For 10 films with (11-20) faces, the density of states near the Fermi level and work function were calculated with WC, using SIESTA, and are given below. The geometries used here came from an earlier relaxation with PBE.

| crystal | crystal structure | film | DOS within 0.2 eV of the Fermi level (states/eV per atom) | work function (eV) |
|---|---|---|---|---|
| SrAu2(11-20) | P6/mmm | 4.8 Å | 0.24 | 4.331 |
| CoAg(11-20) | R-3m | 5.4 Å | 1.23 | 4.008 |
| Mn2BiSb(11-20) | P-6m2 | 6.3 Å | 0.51 | 4.174 |
| InAg(11-20) | WC type | 4.9 Å | 0.59 | 4.158 |
| Si2GeC(11-20) | R3m | 6.9 Å | 0.29 | 4.429 |
| TaN(11-20) | WC type | 4.4 Å | 1.06 | 3.883 |
| Si5C3(11-20) | R3m | 7.9 Å | 0.29 | 4.689 |
| AgSnTeSe(11-20) | R3m | 6.3 Å | 0.33 | 4.627 |
| ZnCo3Si5(11-20) | P3m1 | 3.8 Å | 0.68 | 4.494 |
| WN(11-20) | WC type | 14.3 Å | 0.52 | 4.304 |

Of the crystals in the table, CoAg(11-20) had the highest density of states near the Fermi level, at 1.23 states/eV per atom, and SrAu2(11-20) the lowest, at 0.24 states/eV per atom. In most cases, a larger work function went with a lower density of states near the Fermi level. The tendency did not hold for AgSnTeSe(11-20) and SrAu2(11-20). AgSnTeSe(11-20) had a work function of 4.627 eV and a density of states near the Fermi level of 0.33 states/eV per atom, while SrAu2(11-20) had 4.331 eV and 0.24 states/eV per atom, so the larger work function came with the higher density of states near the Fermi level. A further exception was found for ZnCo3Si5(11-20) and Mn2BiSb(11-20): ZnCo3Si5(11-20) had the larger work function (4.494 eV against 4.174 eV), yet its density of states near the Fermi level was higher than that of Mn2BiSb(11-20) (0.68 states/eV per atom against 0.51 states/eV per atom).